## Computed mean nearest-neighbour distance, band gap and formation energy of crystals of space group R3

The following table collects the calculated mean nearest-neighbour distance, band gap and formation energy of 9 crystals of space group R3. The calculations were carried out in VASP 6.6.1 at the LDA level. No calculation enters the mean atomic mass, which is given by the formula of each crystal.

```
crystal,mean nearest-neighbour distance (Å),mean atomic mass (u),band gap (eV),formation energy (eV/atom)
In4AgAu3,2.78,144.76,0.00,-0.16
HfPbBi2O6,2.16,89.96,2.05,-2.15
TiPbBi2O6,2.08,76.90,1.87,-2.01
Al3GaSe6,2.50,62.45,0.68,-0.73
AlIn3O6,1.98,46.74,1.91,-2.28
Y2AlInO6,2.00,41.56,3.57,-3.26
Al3GaS6,2.36,34.30,1.81,-1.08
Mg2ZrGeO6,1.94,30.85,4.19,-3.00
Al3GaO6,1.86,24.67,5.08,-3.18
```

The band gap and the mean nearest-neighbour distance tend to move in opposite directions across the table. An exception is HfPbBi2O6 compared with TiPbBi2O6. Although HfPbBi2O6 has the larger band gap, 2.05 eV against 1.87 eV, its mean nearest-neighbour distance of 2.16 Å is larger than the 2.08 Å of TiPbBi2O6. With respect to the mean nearest-neighbour distance, the extremes are In4AgAu3 at 2.78 Å and Al3GaO6 at 1.86 Å. Calculations with LDA tend to yield band gaps below the measured ones.